Here we look at 13 crystals of space group P3m1 that contain phosphorus. Their band gaps were calculated with LDA, using PySCF, and are given in the table. Before these calculations, the crystal structures had been relaxed with PBEsol. The mean atomic mass column is simply worked out from each formula.

| crystal | band gap (eV) | mean atomic mass (u) |
|---|---|---|
| In3SbP2 | 0.00 | 88 |
| In3AsP2 | 0.00 | 80 |
| EuZnCdP2 | 0.00 | 78 |
| YbGeP2 | 0.00 | 77 |
| AlIn3AsP3 | 0.42 | 67 |
| InBAsP | 0.00 | 58 |
| Al2GaIn3P6 | 0.68 | 54 |
| B3Sb2P | 0.52 | 51 |
| AlGa3AsP3 | 0.91 | 50 |
| AlGa2P3 | 1.49 | 43 |
| AlBP2 | 0.32 | 25 |
| B2PN | 0.24 | 17 |
| NaLi5P2 | 0.82 | 15 |

Crystals with a larger band gap mostly have a lower mean atomic mass. Al2GaIn3P6 and B2PN depart from this pattern. The band gap is larger for Al2GaIn3P6 (0.68 eV) than for B2PN (0.24 eV), yet the mean atomic mass of Al2GaIn3P6, at 54 u, is higher than the 17 u found for B2PN. For the 3 crystals in the table that contain gallium, the mean band gap comes to 1.03 eV. For all the others it is 0.23 eV. With LDA, calculated band gaps tend to come out smaller than the measured values.